**How manganese-doped crystals compare: density of states near the Fermi level and maximum atomic spin moment**

We calculated the density of states near the Fermi level and maximum atomic spin moment of 12 manganese-doped crystals. The method was PBEsol, and the program was VASP. The results fill the table below.

| crystal | crystal structure | defect | DOS within 0.4 eV of the Fermi level (states/eV per atom) | max. spin moment of an atom (μB) |
|---|---|---|---|---|
| ZnAl4Ni | I422 | Mn-doped, cell of 24 atoms | 0.4 | 0.736 |
| CoNiSi | half-Heusler | Mn-doped, cell of 24 atoms | 1.2 | 1.017 |
| TiWN | P3m1 | Mn-doped, cell of 27 atoms | 0.5 | 1.799 |
| W | bcc | Mn-doped, cell of 32 atoms | 0.5 | 1.920 |
| CoRh | Amm2 | Mn-doped, −1.2% biaxial strain in the (10-10) plane, cell of 32 atoms | 1.3 | 1.989 |
| Co3Si | P6_3/mmc | Mn-doped, cell of 24 atoms | 1.3 | 2.047 |
| Nb3Ir | Pm-3n | Mn-doped, cell of 32 atoms | 0.8 | 2.177 |
| TiCrN2 | P4/mmm | Mn-doped, cell of 32 atoms | 0.5 | 2.766 |
| LaNi5 | P6/mmm | Mn-doped, cell of 36 atoms | 1.1 | 2.986 |
| GeSn | R-3m | Mn-doped, cell of 28 atoms | 0.2 | 3.251 |
| CoCuAg | P3m1 | Mn-doped, cell of 27 atoms | 0.8 | 3.579 |
| InAgSe2 | P4/nmm | Mn-doped, cell of 32 atoms | 0.3 | 3.841 |

The 4 crystals that contain cobalt have a mean density of states near the Fermi level of 1.1 states/eV per atom. The others average 0.5 states/eV per atom. Knowing the maximum atomic spin moment of a crystal in this table tells you little about its density of states near the Fermi level.